## Calculated values of Drude plasma energy and phonon-limited resistivity at 300 K: crystals of space group Amm2

For each of the 10 crystals of space group Amm2 below, the Drude plasma energy and phonon-limited resistivity at 300 K were calculated with r2SCAN, using the unnamed plane-wave code.

```
crystal    Drude plasma energy (eV)  resistivity from phonons at 300 K (μΩ cm)
Ta2Si3Ge                        5.8                                         10
V2Si3Ge                         4.8                                         12
TaWSi2Ge2                       4.5                                         14
VWSi2Ge2                        3.8                                         17
Mo2Si3Ge                        2.2                                         18
Ta3CN2                          3.7                                         26
V3CN2                           3.3                                         26
Nb3CN2                          3.5                                         27
TiNbSi4                         4.0                                         31
La2InSi                         2.6                                        108
```

On the whole, the Drude plasma energy tends to be lower where the phonon-limited resistivity at 300 K is higher. TiNbSi4 does not follow this pattern: its phonon-limited resistivity at 300 K is higher than that of Mo2Si3Ge (31 μΩ cm against 18 μΩ cm), yet its Drude plasma energy is higher (4.0 eV against 2.2 eV). The Drude plasma energy ranges from 2.2 eV for Mo2Si3Ge to 5.8 eV for Ta2Si3Ge.